# Crystals that contain oxygen: density and volume per atom

Below are the density and volume per atom of 15 crystals that contain oxygen, as calculated using revPBE in VASP. Mean atomic masses are taken from the formulae rather than from the calculations.

| crystal | density (g/cm³) | volume per atom (Å³) | mean atomic mass (u) |
|---|---|---|---|
| Ag2O (Pn-3m) | 6.66 | 19.2 | 77.25 |
| CdO (wurtzite) | 6.07 | 17.6 | 64.20 |
| TiO (P4/mmm) | 3.08 | 17.2 | 31.93 |
| Ta3Au2AsO13 (P1) | 6.58 | 16.2 | 64.19 |
| CaO (rock salt) | 3.20 | 14.5 | 28.04 |
| ZnO (wurtzite) | 5.31 | 12.7 | 40.69 |
| HfO2 (P2_1/c) | 9.83 | 11.8 | 70.16 |
| CuO (P4_2/mmc) | 5.72 | 11.6 | 39.77 |
| CuO (C2/c) | 5.75 | 11.5 | 39.77 |
| BPO4 (I-4) | 2.59 | 11.3 | 17.63 |
| LiTaO3 (R3c) | 7.07 | 11.1 | 47.18 |
| FeO (rock salt) | 5.84 | 10.2 | 35.92 |
| HfO2 (Pnma) | 11.42 | 10.2 | 70.16 |
| CoO (rock salt) | 6.36 | 9.8 | 37.47 |
| CO2 (I-42d) | 3.03 | 8.0 | 14.67 |

There is a general tendency for the mean atomic mass to be higher where the density is higher. This does not hold for every pair. FeO has the higher density (5.84 g/cm³ against 5.31 g/cm³ for ZnO), yet its mean atomic mass is lower: 35.92 u against 40.69 u.

The lower density of ZnO follows from the space its atoms occupy. Its volume per atom is 12.7 Å³, against 10.2 Å³ for FeO, which outweighs the higher mean atomic mass. LiTaO3 and CdO are a further exception: LiTaO3 has the higher density (7.07 g/cm³ against 6.07 g/cm³), yet its mean atomic mass, at 47.18 u, is lower than that of CdO at 64.20 u. Although the atoms of CdO are heavier than those of LiTaO3, CdO is less dense. The reason is its larger volume per atom, 17.6 Å³ compared with 11.1 Å³.